This table holds calculated densities of states near the Fermi level for 17 crystals of two elements. The calculations used PW91 as implemented in FLEUR MaX-R8.1. Structures: relaxed with r2SCAN before these calculations. The column of mean atomic mass comes from the chemical formula alone.

| crystal | DOS within 0.2 eV of the Fermi level (states/eV per atom) | mean atomic mass (u) |
|---|---|---|
| GeSn (zinc blende) | 0.045 | 96 |
| Li3Al2 (R-3m) | 0.196 | 15 |
| AlRh (CsCl type) | 0.272 | 65 |
| NbN (wurtzite) | 0.294 | 53 |
| AlPd (CsCl type) | 0.315 | 67 |
| Li3Zn2 (R-3m) | 0.338 | 30 |
| V3B4 (Immm) | 0.415 | 28 |
| SrB2 (P6/mmm) | 0.491 | 36 |
| SnS (P4_2/mmc) | 0.532 | 75 |
| YIr2 (cubic Laves) | 0.603 | 158 |
| TaBe2 (cubic Laves) | 0.644 | 66 |
| Ta3As5 (P4/mmm) | 0.720 | 115 |
| Ta3Si5 (P4/mmm) | 0.782 | 85 |
| Ta3Ge5 (P4/mmm) | 0.790 | 113 |
| TaGe (zinc blende) | 0.821 | 127 |
| AgPt3 (Cu3Au type) | 0.936 | 173 |
| IrMo (P-3m1) | 0.948 | 144 |

Where the density of states near the Fermi level is higher, the mean atomic mass is usually higher too. SrB2 runs against this: its density of states near the Fermi level is higher than that of GeSn (0.491 states/eV per atom against 0.045 states/eV per atom), yet its mean atomic mass is lower (36 u against 96 u). Of the listed crystals, 3 contain aluminium. Their mean density of states near the Fermi level is 0.261 states/eV per atom, against 0.597 states/eV per atom for the remainder.